Calculated band gap, mean nearest-neighbour distance and formation energy for crystals that contain bromine

What follows is a table of 12 crystals that contain bromine with their band gap, mean nearest-neighbour distance and formation energy. None of the values is measured. All were calculated at the PBEsol level using GPAW.

| crystal | band gap (eV) | mean nearest-neighbour distance (Å) | formation energy (eV/atom) |
|---|---|---|---|
| AlCuBrN (R3m) | 0.00 | 2.05 | 0.0308 |
| Cu2AsBr (P3m1) | 0.00 | 2.33 | -0.0052 |
| ZnCdAsBr (R3m) | 0.00 | 2.49 | -0.2685 |
| Cu4BrCl3 (P-43m) | 0.51 | 2.32 | -0.3968 |
| LiCrPBr (P3m1) | 0.46 | 2.51 | -0.6397 |
| CaPbPBr (Pmm2) | 0.00 | 2.72 | -0.7714 |
| K2AgSbBr6 (Fm-3m) | 0.58 | 2.97 | -1.1252 |
| CsRbCuBr4 (I-4m2) | 0.21 | 2.72 | -1.1815 |
| CsRbAgBiBr6 (P4mm) | 0.00 | 2.97 | -1.1904 |
| K2AgBr3 (P-3m1) | 2.38 | 3.06 | -1.3440 |
| Cs2Cd2Br5Cl (I4/mmm) | 0.79 | 2.92 | -1.4108 |
| Cs2LiGaBr6 (P4/mmm) | 0.00 | 2.78 | -1.4586 |

As a rule, though not a strict one, the crystals with a larger mean nearest-neighbour distance are those with a lower formation energy. K2AgSbBr6 does not fit this tendency: its mean nearest-neighbour distance is larger than that of Cs2LiGaBr6 (2.97 Å against 2.78 Å), yet its formation energy is higher (-1.1252 eV/atom against -1.4586 eV/atom).